# Table of outward shift of the neighbours, maximum shift of a host atom and defect formation energy for a set of point defects in crystals that contain phosphorus

For 10 point defects in crystals that contain phosphorus, the outward shift of the neighbours, maximum shift of a host atom and defect formation energy have been calculated with PET-OMat-S, using UPET. The results are collected in the table below.

```
crystal    crystal structure                                                                      defect  mean outward shift of neighbours (Å)  max. shift of a host atom (Å)  defect formation energy (eV)
Al2SbP                 P-4m2                                          Sb-on-P antisite, cell of 32 atoms                                  0.23                            0.2                         0.781
AlInP2                   R3m                                         In-on-Al antisite, cell of 28 atoms                                  0.15                            0.2                         0.667
Al3As2P                 P3m1                                          As-on-P antisite, cell of 24 atoms                                  0.06                            0.1                         0.255
MnNiP                  P-62m                         P vacancy (next to 3 Mn and 6 Ni), cell of 26 atoms                                 −0.05                            0.1                         2.030
Al3InP4                P-43m                                                 P vacancy, cell of 31 atoms                                 −0.05                            0.7                         3.157
AlCuGe2P4                I-4                                          P-on-Al antisite, cell of 32 atoms                                 −0.09                            0.1                         2.401
GaAlP2                 P-4m2                                                 P vacancy, cell of 31 atoms                                 −0.13                            0.1                         3.476
BP                      Imm2  B-on-P antisite, −1.2% biaxial strain in the (110) plane, cell of 32 atoms                                 −0.15                            0.2                         3.680
CaGa2P2             P6_3/mmc                                                 P vacancy, cell of 29 atoms                                 −0.22                            0.2                         2.598
AlGa4As4P                 Cm                                  Ga vacancy (site 1 of 4), cell of 29 atoms                                 −0.23                            0.2                         3.218
```

The values of defect formation energy are bounded by those of the B-on-P antisite in BP and the As-on-P antisite in Al3As2P, at 3.680 eV and 0.255 eV respectively. Crystals with a larger outward shift of the neighbours tend to have a lower defect formation energy, although the relation is not strict. This does not hold for the Sb-on-P antisite in Al2SbP and the As-on-P antisite in Al3As2P. The outward shift of the neighbours is 0.23 Å for the Sb-on-P antisite in Al2SbP and 0.06 Å for the As-on-P antisite in Al3As2P, while the defect formation energy is 0.781 eV and 0.255 eV, so the defect formation energy of the Sb-on-P antisite in Al2SbP is higher. Averaged over the 3 crystals that contain gallium, the defect formation energy is 3.097 eV. For the remaining crystals the mean is 1.853 eV.

The energies listed are for neutral defects, the atoms being exchanged with the pure elements.